### Calculated mean nearest-neighbour distance, elastic constant C12, minimum direct gap and density for crystals of three elements

Each row of the table is one of 11 crystals of three elements, and the columns give the mean nearest-neighbour distance, elastic constant C12, minimum direct gap and density. All values come from calculations with PBE+U, run in VASP 6.6.1.

```
crystal                    mean nearest-neighbour distance (Å)  C12 (GPa)  minimum direct gap (eV)  density (g/cm³)
LuNiP (half-Heusler)                                    2.5207      76.55                     0.97              8.9
NbFeSb (half-Heusler)                                   2.5704      92.78                     1.22              8.6
VFeSb (half-Heusler)                                    2.5072      90.06                     1.32              7.8
TiSnO3 (cubic perovskite)                               2.1473     113.51                     1.54              5.7
TaFeSb (half-Heusler)                                   2.5647      97.91                     1.57             11.5
ZrSnO3 (cubic perovskite)                               2.2592      87.45                     1.78              5.9
HfSnO3 (cubic perovskite)                               2.2401      88.69                     1.80              8.1
Ce3ZrO8 (P4/mmm)                                        2.3268     178.66                     2.23              6.7
GeCO4 (F-43m)                                           1.4391     140.09                     2.76              2.6
CsMgF3 (cubic perovskite)                               2.2996      47.25                     6.70              4.6
CsCaF3 (cubic perovskite)                               2.4815      24.57                     6.95              4.0
```

In this table, the elastic constant C12 and the mean nearest-neighbour distance show no clear relation to each other. For the 5 crystals in the table that contain oxygen, the elastic constant C12 averages 121.68 GPa, while the remaining crystals average 71.52 GPa.